The table below gives the lattice parameter c, band gap and volume per atom for 9 crystals with the wurtzite structure, all of them calculated with RPBE in Quantum ESPRESSO 7.5.

| crystal | c (Å) | band gap (eV) | volume per atom (Å³) |
|---|---|---|---|
| BN | 4.23 | 5.353 | 6.0 |
| AlN | 5.04 | 4.004 | 10.8 |
| GaN | 5.28 | 1.705 | 12.0 |
| WN | 6.47 | 0.000 | 12.0 |
| WC | 6.01 | 0.000 | 12.8 |
| InN | 5.82 | 0.000 | 16.3 |
| WP | 8.18 | 0.000 | 16.6 |
| MnSe | 6.90 | 0.385 | 27.2 |
| CdSe | 7.26 | 0.587 | 31.1 |

On the whole, the volume per atom rises with the lattice parameter c: where the lattice parameter c is larger, the volume per atom is mostly larger too. This does not hold for WN and InN. Although WN has the larger lattice parameter c (6.47 Å against 5.82 Å), its volume per atom (12.0 Å³) is smaller than that of InN (16.3 Å³). The volume per atom ranges from 6.0 Å³ for BN to 31.1 Å³ for CdSe.